# Values of electron affinity, minimum direct gap and ionisation energy for films with (010) faces

Each of the 8 films with (010) faces below is given with its electron affinity, minimum direct gap and ionisation energy. These were calculated with PBEsol in SIESTA. Before these calculations, all crystal structures had been relaxed with PBE.

<table>
<tr><th>crystal</th><th>crystal structure</th><th>film</th><th>electron affinity (eV)</th><th>minimum direct gap (eV)</th><th>ionisation energy (eV)</th></tr>
<tr><td>Al2Ga3SbAs4(010)</td><td>Imm2</td><td>8.3 Å</td><td>4.0</td><td>0.99</td><td>4.8</td></tr>
<tr><td>ZrTiS4(010)</td><td>P2_1/m</td><td>5.6 Å</td><td>5.4</td><td>0.58</td><td>6.0</td></tr>
<tr><td>Ta2O5(010)</td><td>Pmmn</td><td>6.6 Å</td><td>3.8</td><td>2.76</td><td>5.5</td></tr>
<tr><td>Sr2ZnWO6(010)</td><td>P2_1/c</td><td>5.7 Å</td><td>1.9</td><td>3.01</td><td>4.9</td></tr>
<tr><td>Sc2TaNbO8(010)</td><td>Cmmm</td><td>10.4 Å</td><td>5.1</td><td>1.84</td><td>7.0</td></tr>
<tr><td>HfTiS4(010)</td><td>Pc</td><td>11.9 Å</td><td>5.4</td><td>0.42</td><td>5.8</td></tr>
<tr><td>Zn4CdTeS4(010)</td><td>R3m</td><td>4.0 Å</td><td>3.2</td><td>2.82</td><td>6.0</td></tr>
<tr><td>Li2ZrO3(010)</td><td>C2/c</td><td>9.1 Å</td><td>2.4</td><td>3.08</td><td>5.4</td></tr>
</table>

Crystals with a larger electron affinity mostly have a smaller minimum direct gap. Sc2TaNbO8(010) and Al2Ga3SbAs4(010) go against this. The electron affinity of Sc2TaNbO8(010) is larger, 5.1 eV against 4.0 eV. Yet its minimum direct gap is larger, 1.84 eV against 0.99 eV. Of these crystals, 4 contain oxygen. Their mean minimum direct gap is 2.67 eV, against 1.20 eV for the others.